Listed here are 11 films with (100) faces with their density of states near the Fermi level, work function and surface energy. The values come from calculations with PBEsol, run in CP2K 2026.2.

```
crystal,crystal structure,film,DOS within 0.2 eV of the Fermi level (states/eV per atom),work function (eV),surface energy (J/m²)
Ta3NbN4(100),Imm2,7.3 Å,0.51,4.53,3.47
VNi3(100),I4/mmm,5.2 Å,1.43,4.77,3.14
Ta3Ga2(100),P4/mbm,3.4 Å,0.96,4.61,2.82
Hf2Si3Ge(100),C2,8.8 Å,0.42,4.29,1.93
MnAlGe(100),P4/nmm,5.8 Å,0.81,4.64,1.61
Ir2RuSi6(100),I4/mmm,7.9 Å,0.42,5.06,1.53
TiNiGe2(100),Pmn2_1,5.8 Å,0.80,4.64,1.29
Cu3Sn(100),Pmmn,4.3 Å,0.49,4.67,0.97
TiWO4(100),Pmma,3.9 Å,0.20,4.45,0.79
Al3In(100),I4/mmm,10.5 Å,0.46,4.30,0.77
PdSe2(100),Pa-3,9.5 Å,0.41,4.87,0.36
```

The density of states near the Fermi level and the surface energy mostly rise together in this table. Against the trend, TiNiGe2(100) combines a higher density of states near the Fermi level than Hf2Si3Ge(100) (0.80 states/eV per atom versus 0.42 states/eV per atom) with a lower surface energy (1.29 J/m² versus 1.93 J/m²).